## Data brief on crystals that contain sulfur: bulk modulus, Poisson's ratio, shear modulus and density

Below are the bulk modulus, Poisson's ratio, shear modulus and density of 6 crystals that contain sulfur, each calculated with rev-vdW-DF2 using VASP 6.6.1.

```json
[
  {"crystal": "Ag2C2SN2O (Pm)", "bulk modulus (GPa)": 15, "Poisson's ratio": 0.3744, "shear modulus (GPa)": 4.21, "density (g/cm³)": 3.8},
  {"crystal": "Ga2SeS (Cm)", "bulk modulus (GPa)": 25, "Poisson's ratio": 0.2268, "shear modulus (GPa)": 17.02, "density (g/cm³)": 4.5},
  {"crystal": "HgSnS2 (R3m)", "bulk modulus (GPa)": 34, "Poisson's ratio": 0.3916, "shear modulus (GPa)": 7.95, "density (g/cm³)": 6.1},
  {"crystal": "HfSeS (P3m1)", "bulk modulus (GPa)": 36, "Poisson's ratio": 0.2134, "shear modulus (GPa)": 25.85, "density (g/cm³)": 6.9},
  {"crystal": "TiTaS4 (P-3m1)", "bulk modulus (GPa)": 47, "Poisson's ratio": 0.2036, "shear modulus (GPa)": 34.66, "density (g/cm³)": 5.2},
  {"crystal": "PtS2 (P6_3mc)", "bulk modulus (GPa)": 51, "Poisson's ratio": 0.2564, "shear modulus (GPa)": 29.40, "density (g/cm³)": 7.5}
]
```

Crystals with a higher bulk modulus mostly have a higher density as well, though not in every case. I note an exception in TiTaS4 and HgSnS2. The bulk modulus is 47 GPa for TiTaS4 and 34 GPa for HgSnS2, and the density is 5.2 g/cm³ and 6.1 g/cm³, so the density of TiTaS4 is lower. The density is highest for PtS2 and lowest for Ag2C2SN2O, at 7.5 g/cm³ and 3.8 g/cm³ respectively.